Computed effective electron mass and minimum direct gap of selected crystals that contain oxygen

Listed below are the calculated effective electron mass and minimum direct gap of 7 crystals that contain oxygen. The calculations were done with PBEsol+U in SIESTA. All structures were taken from an earlier relaxation with PBEsol. The column with the mean atomic mass contains no calculated values. These follow from the formula of each crystal.

| crystal | electron mass (mₑ) | mean atomic mass (u) | minimum direct gap (eV) |
|---|---|---|---|
| LuYAl2O6 (I-42m) | 0.68 | 41.38 | 3.735 |
| AlGa3Cu4O8 (P-3m1) | 0.49 | 38.65 | 2.325 |
| AlInCu2O4 (P-3m1) | 0.46 | 41.61 | 1.860 |
| ScGaCu2O4 (C2/m) | 0.46 | 38.22 | 1.668 |
| ScInCu2O4 (C2/m) | 0.47 | 43.86 | 1.468 |
| GeSn3O8 (P2) | 0.16 | 46.40 | 1.056 |
| ZrGeO4 (P-4m2) | 0.25 | 37.98 | 0.992 |

In most cases, a larger minimum direct gap goes together with a larger effective electron mass. The trend does not hold for AlInCu2O4 and ScInCu2O4. Although AlInCu2O4 has the larger minimum direct gap of the two (1.860 eV against 1.468 eV), its effective electron mass is smaller than that of ScInCu2O4 (0.46 mₑ against 0.47 mₑ). The mean minimum direct gap is 2.640 eV for the 3 crystals that contain aluminium and 1.296 eV for all other entries.